For this comparison I took 6 crystals that contain nitrogen and calculated their effective hole mass and effective electron mass with WC, using FLEUR. I used crystal structures that had already been relaxed with PBEsol. No calculation lies behind the mean atomic mass. The formula fixes it.

| crystal | structure | mean atomic mass (u) | hole mass (mₑ) | electron mass (mₑ) |
|---|---|---|---|---|
| ScGaInN3 | Imm2 | 45 | 0.82 | 0.2 |
| AlIn2N3 | P-3m1 | 50 | 0.64 | 0.1 |
| GaAl3N4 | P-43m | 26 | 0.63 | 0.5 |
| Hf3N4 | I-43d | 84 | 0.60 | 0.3 |
| YSc2In2N5 | R-3m | 48 | 0.41 | 0.6 |
| Sc3In2N5 | R-3m | 43 | 0.40 | 0.6 |

The effective electron mass and the effective hole mass largely move against each other: the larger the one, the smaller the other, as a rule. The tendency does not hold for ScGaInN3 compared with AlIn2N3. Although the effective electron mass of ScGaInN3 is larger (0.2 mₑ against 0.1 mₑ), its effective hole mass, 0.82 mₑ, is larger than the 0.64 mₑ of AlIn2N3. If I sort the table by effective hole mass, ScGaInN3 comes out on top at 0.82 mₑ and Sc3In2N5 at the bottom at 0.40 mₑ.